**Results for crystals of space group P-3m1: volume per atom, minimum direct gap and density**

For 10 crystals of space group P-3m1, volume per atom, minimum direct gap and density were calculated with PBE in VASP 6.6.1 and are tabulated below. The mean atomic mass is not a calculated result but follows from the formula.

```
crystal     mean atomic mass (u)  volume per atom (Å³)  minimum direct gap (eV)  density (g/cm³)
Zr2HfO6                     50.8                 11.07                      3.7              7.6
SrZrAl2O6                   32.9                 12.39                      2.4              4.4
Ba2SrTi3O9                  43.3                 12.83                      1.9              5.6
LaIn2N3                     68.4                 14.81                      0.8              7.7
CsK2ScV2O8                  34.7                 16.72                      3.2              3.4
Mg2ZnS3                     35.0                 17.44                      2.1              3.3
K5LiF6                      26.4                 17.89                      5.9              2.4
CaZn2P2                     46.6                 19.36                      1.0              4.0
CsScMo2O8                   41.5                 20.90                      3.6              3.3
ZnSnPb4Te6                 148.2                 32.96                      0.5              7.5
```

LaIn2N3 shows the highest density here (7.7 g/cm³), while K5LiF6 shows the lowest (2.4 g/cm³). A higher mean atomic mass mostly goes with a higher density. This does not hold for CsScMo2O8 and SrZrAl2O6. Although CsScMo2O8 has the higher mean atomic mass (41.5 u against 32.9 u), its density of 3.3 g/cm³ is lower than the 4.4 g/cm³ of SrZrAl2O6. A larger volume per atom, 20.90 Å³ against 12.39 Å³, makes CsScMo2O8 less dense than SrZrAl2O6, even though its atoms are heavier.